This table holds calculated values of the band gaps for 9 crystals that contain selenium. The calculations were done in the unnamed plane-wave code at the HSE06 level. The crystal structures used here had been relaxed beforehand with PBEsol. The mean atomic mass is simply worked out from the formula, so it is not a result of the calculations.

| crystal | structure | mean atomic mass (u) | band gap (eV) |
|---|---|---|---|
| Mg2SeS | P-4m2 | 39.9 | 3.8 |
| MgZnSe2 | R3m | 61.9 | 2.8 |
| MnSe | Cmc2_1 | 67.0 | 3.4 |
| Zn5Te2Se2S | R3m | 77.2 | 1.4 |
| Ba2TiMnSe6 | P-3m1 | 85.1 | 0.0 |
| Cu2HgSnSe4 | I-42m | 95.3 | 0.3 |
| CdSe | wurtzite | 95.7 | 1.6 |
| ZnAu2SnSe4 | Ama2 | 111.7 | 0.0 |
| CdHgTeSe | R3m | 129.9 | 0.2 |

There is a general tendency for the band gap to be smaller in crystals whose mean atomic mass is higher. An exception appears with CdSe and Ba2TiMnSe6. The band gap of CdSe is larger (1.6 eV, against 0.0 eV for Ba2TiMnSe6), even though CdSe has the higher mean atomic mass (95.7 u, against 85.1 u).